Consider the following 13 films with (001) faces. Their surface energy, electron affinity and band gap were calculated using VASP at the PBE level, and the results are given in the table.

\begin{tabular}{lrrrrr}
\hline
crystal & crystal structure & film & surface energy (J/m²) & electron affinity (eV) & band gap (eV) \\
\hline
LiH(001) & rock salt & 22.1 Å & 0.3 & 1.7 & 2.398 \\
CsGaS2(001) & C2/c & 5.5 Å & 0.3 & 2.2 & 2.770 \\
SrCaGe(001) & Pnma & 18.4 Å & 0.6 & 2.4 & 0.151 \\
MgWO4(001) & P2/c & 5.0 Å & 0.7 & 3.4 & 4.405 \\
HfCdO3(001) & C2/m & 14.1 Å & 0.8 & 3.6 & 2.550 \\
HfO2(001) & Pnma & 9.8 Å & 0.8 & 3.9 & 3.729 \\
ZnSb(001) & Pbca & 12.3 Å & 0.3 & 4.2 & 0.283 \\
TiNbO4(001) & P2\_1/c & 5.1 Å & 0.9 & 4.3 & 0.148 \\
TiO2(001) & C2/m & 12.7 Å & 0.4 & 4.4 & 2.480 \\
MgGeO3(001) & C2/m & 11.8 Å & 0.9 & 4.6 & 2.552 \\
TiCu4S4(001) & I-42m & 16.0 Å & 0.2 & 4.6 & 0.975 \\
ZnP2O6(001) & C2/c & 4.7 Å & 0.8 & 5.6 & 2.703 \\
GeSnO4(001) & P2\_1/c & 5.0 Å & 1.0 & 6.5 & 0.917 \\
\hline
\end{tabular}

Setting the electron affinity against the band gap, we find no consistent pattern in these crystals. Looking down the band gap column, the values run from 0.148 eV for TiNbO4(001) up to 4.405 eV for MgWO4(001).